Here the calculated elastic constant C12, elastic constant C11 and mean nearest-neighbour distance are shown for 7 crystals of space group R3m. The values come from PBE calculations carried out in CP2K.

\begin{tabular}{lrrr}
\hline
crystal & C12 (GPa) & C11 (GPa) & mean nearest-neighbour distance (Å) \\
\hline
KLaTeS & 19 & 62.9 & 3.130 \\
SnPbSeS & 25 & 81.1 & 2.970 \\
Al2SbAs & 33 & 104.4 & 2.542 \\
ZnCdSe2 & 35 & 77.4 & 2.542 \\
Si6SnPb & 39 & 130.2 & 2.467 \\
GaAuTe2 & 46 & 65.1 & 2.710 \\
AlInCdO4 & 105 & 196.2 & 2.021 \\
\hline
\end{tabular}

The elastic constant C11 mostly runs against the mean nearest-neighbour distance, so that a larger mean nearest-neighbour distance tends to come with a lower elastic constant C11. One exception is SnPbSeS compared with ZnCdSe2: its mean nearest-neighbour distance is larger, 2.970 Å against 2.542 Å, but its elastic constant C11 of 81.1 GPa is higher than the 77.4 GPa of ZnCdSe2. The mean nearest-neighbour distance ranges from 2.021 Å for AlInCdO4 to 3.130 Å for KLaTeS. Whether each of these crystals can be made is not something these calculations show, and some exist only on paper.